This table covers 9 crystals of space group P6_3/mmc. Its columns give the densities of states near the Fermi level, computed with PBE using CP2K. The atoms were not relaxed in these runs. That step had been done before, with PBEsol. The mean atomic mass needs no calculation of this kind. You can read it off the formula.

```
crystal,mean atomic mass (u),DOS within 0.2 eV of the Fermi level (states/eV per atom)
Ti2AlC,33.7,0.34
AgSiB,48.9,0.14
Ti2CS,35.0,0.25
Hf2CS,100.3,0.17
AuSiB,78.6,0.15
Nb2Hg,128.8,0.59
Nb2Al,70.9,0.74
Zr2CS,56.6,0.19
Mg3Pb,70.0,0.41
```

In the table, Nb2Al has the highest density of states near the Fermi level. That value is 0.74 states/eV per atom. At the other end sits AgSiB, with 0.14 states/eV per atom. Now compare the mean atomic mass with the density of states near the Fermi level. In this table there is no clear relation between them. Take Nb2Al and Mg3Pb. The mean atomic mass barely differs, 70.9 u versus 70.0 u. The density of states near the Fermi level does differ, 0.74 states/eV per atom versus 0.41 states/eV per atom. Look at the 3 crystals that contain sulfur. On average their density of states near the Fermi level is 0.20 states/eV per atom. For the rest it is 0.40 states/eV per atom.